# Results for crystals of space group P-6m2: volume per atom and density

The following table holds results for 9 crystals of space group P-6m2, namely their volume per atom and density. These were computed with PBE in VASP.

\begin{tabular}{lrr}
\hline
crystal & volume per atom (Å³) & density (g/cm³) \\
\hline
Sc2BeTe4 & 33.01 & 4.38 \\
GdYF & 27.39 & 5.36 \\
GaSe5 & 22.87 & 5.62 \\
Dy2H & 21.35 & 8.45 \\
Sc3W & 21.14 & 6.26 \\
HfBeTe & 18.80 & 9.28 \\
Ti5MoSi & 16.53 & 5.21 \\
LaF5 & 16.44 & 3.94 \\
Ti2NbC3 & 12.48 & 4.98 \\
\hline
\end{tabular}

Knowing the volume per atom of a crystal in this set says little about its density. The relation used here is that density equals the mean atomic mass divided by the volume per atom. When mass is given in u and volume in Å³, a factor of 1.6605 converts this to g/cm³. For Dy2H the volume per atom is 21.35 Å³, and for Sc3W it is 21.14 Å³, which is almost the same. The density, on the other hand, is 8.45 g/cm³ for Dy2H and 6.26 g/cm³ for Sc3W. At 33.01 Å³, the volume per atom of Sc2BeTe4 is the largest in this set, while Ti2NbC3 has the smallest volume per atom, 12.48 Å³.